With r2SCAN in GPAW, the maximum gap near the Fermi level and defect formation energy were calculated for 10 point defects in crystals that contain nitrogen. The table collects the results.

```
crystal     crystal structure                                             defect  max. gap near the Fermi level (eV)  defect formation energy (eV)
Cu3N                ReO3 type                   F interstitial, cell of 33 atoms                               0.260                          −2.3
Na3BN2                 P2_1/c                   N interstitial, cell of 25 atoms                               1.307                           2.5
SiGe4SnN8                C2/m  Si-on-Ge antisite (6-fold site), cell of 28 atoms                               1.938                          −2.1
Al6P5N                   P31m         Al vacancy (site 3 of 3), cell of 35 atoms                               0.560                           5.0
NaSi2N3                Cmc2_1                       Na vacancy, cell of 35 atoms                               4.944                           3.2
Hf3N4                   I-43d                        N vacancy, cell of 27 atoms                               0.965                           0.6
Si3Ge2SnN8                 Pm         Ge vacancy (site 2 of 2), cell of 27 atoms                               1.467                           8.9
Ge2SiN4                P2_1/m  Si-on-Ge antisite (site 1 of 2), cell of 28 atoms                               3.519                          −2.5
Sr4MgZnN4                Cmmm         Sr vacancy (site 2 of 2), cell of 29 atoms                               0.434                           5.3
InN                  wurtzite                        N vacancy, cell of 35 atoms                               1.074                           1.6
```

No clear connection between defect formation energy and maximum gap near the Fermi level can be seen in these data. At the top end of the defect formation energy range stands the Ge vacancy in Si3Ge2SnN8 with 8.9 eV. The bottom end is the Si-on-Ge antisite in Ge2SiN4 with −2.5 eV.

For the defects, which are all neutral, energies are given relative to the pure elements as the source and sink of atoms.